The table lists 11 films with (010) faces that contain nitrogen with their surface energy, minimum direct gap, ionisation energy and mean nearest-neighbour distance, calculated with PBEsol in VASP.

```json
[
  {"crystal": "Sc3InN4(010)", "crystal structure": "C2/m", "film": "8.0 Å", "surface energy (J/m²)": 2.60, "minimum direct gap (eV)": 0.4, "ionisation energy (eV)": 3.8, "mean nearest-neighbour distance (Å)": 2.1417},
  {"crystal": "YSc2AlN4(010)", "crystal structure": "Cm", "film": "7.9 Å", "surface energy (J/m²)": 2.64, "minimum direct gap (eV)": 0.5, "ionisation energy (eV)": 3.3, "mean nearest-neighbour distance (Å)": 2.0461},
  {"crystal": "Sc3In2N5(010)", "crystal structure": "Immm", "film": "6.9 Å", "surface energy (J/m²)": 1.07, "minimum direct gap (eV)": 0.8, "ionisation energy (eV)": 4.1, "mean nearest-neighbour distance (Å)": 2.2328},
  {"crystal": "AlB3PN3(010)", "crystal structure": "Cm", "film": "7.0 Å", "surface energy (J/m²)": 1.18, "minimum direct gap (eV)": 0.9, "ionisation energy (eV)": 5.1, "mean nearest-neighbour distance (Å)": 1.5544},
  {"crystal": "Al2AsN(010)", "crystal structure": "Cm", "film": "5.4 Å", "surface energy (J/m²)": 0.71, "minimum direct gap (eV)": 1.2, "ionisation energy (eV)": 4.9, "mean nearest-neighbour distance (Å)": 1.9806},
  {"crystal": "Sc3AlN4(010)", "crystal structure": "P2_1/m", "film": "4.6 Å", "surface energy (J/m²)": 2.92, "minimum direct gap (eV)": 1.2, "ionisation energy (eV)": 3.6, "mean nearest-neighbour distance (Å)": 1.9684},
  {"crystal": "ScAlN2(010)", "crystal structure": "Pmmn", "film": "4.4 Å", "surface energy (J/m²)": 1.16, "minimum direct gap (eV)": 1.4, "ionisation energy (eV)": 3.9, "mean nearest-neighbour distance (Å)": 2.0616},
  {"crystal": "ScInN2(010)", "crystal structure": "Pmc2_1", "film": "18.3 Å", "surface energy (J/m²)": 1.37, "minimum direct gap (eV)": 1.7, "ionisation energy (eV)": 5.3, "mean nearest-neighbour distance (Å)": 2.0863},
  {"crystal": "Al2In2AsN3(010)", "crystal structure": "Cm", "film": "3.5 Å", "surface energy (J/m²)": 0.62, "minimum direct gap (eV)": 1.9, "ionisation energy (eV)": 5.4, "mean nearest-neighbour distance (Å)": 1.9385},
  {"crystal": "Ge2N2O(010)", "crystal structure": "Cc", "film": "10.8 Å", "surface energy (J/m²)": 1.50, "minimum direct gap (eV)": 1.9, "ionisation energy (eV)": 6.7, "mean nearest-neighbour distance (Å)": 1.7971},
  {"crystal": "MgCd2C3N6(010)", "crystal structure": "C2/m", "film": "10.3 Å", "surface energy (J/m²)": 0.52, "minimum direct gap (eV)": 2.6, "ionisation energy (eV)": 5.0, "mean nearest-neighbour distance (Å)": 1.4804}
]
```

The minimum direct gap of MgCd2C3N6(010), 2.6 eV, is the largest minimum direct gap in the table. At the other end stands Sc3InN4(010) with 0.4 eV. Crystals with a higher ionisation energy mostly have a larger minimum direct gap as well. Against the tendency, the minimum direct gap of AlB3PN3(010) is smaller than that of ScAlN2(010) (0.9 eV against 1.4 eV), although AlB3PN3(010) has the higher ionisation energy (5.1 eV against 3.9 eV). For AlB3PN3(010) and MgCd2C3N6(010), the ionisation energies nearly coincide at 5.1 eV and 5.0 eV, whereas the minimum direct gap is 0.9 eV for AlB3PN3(010) and 2.6 eV for MgCd2C3N6(010).